# Results for crystals of space group Fmm2: effective electron mass, band gap and effective hole mass

This table holds calculated effective electron mass, band gap and effective hole mass for 6 crystals of space group Fmm2. The calculations used PBE and were run in Quantum ESPRESSO 7.5. The atomic mass column is taken from the formula. It was not calculated.

| crystal | electron mass (mₑ) | band gap (eV) | hole mass (mₑ) | mean atomic mass (u) |
|---|---|---|---|---|
| MgZnCd2Se2S2 | 0.137 | 1.24 | 0.3 | 67.07 |
| Mg2Zn2TeSe2S | 0.150 | 1.68 | 0.4 | 62.12 |
| Ga2Tl2Te3Se | 0.474 | 0.52 | 0.5 | 126.25 |
| Na3PSe2S2 | 0.653 | 1.60 | 0.8 | 40.25 |
| K3PSe2S2 | 0.899 | 2.14 | 1.3 | 46.29 |
| Cs2HgPdI3Cl3 | 1.105 | 1.33 | 1.4 | 105.99 |

The largest band gap is found for K3PSe2S2, with 2.14 eV. The smallest is found for Ga2Tl2Te3Se, with 0.52 eV. A higher mean atomic mass tends to go with a smaller band gap. This is a tendency, not a strict rule. An exception: Mg2Zn2TeSe2S has a higher mean atomic mass than Na3PSe2S2 (62.12 u against 40.25 u), yet its band gap of 1.68 eV is larger than the 1.60 eV of Na3PSe2S2.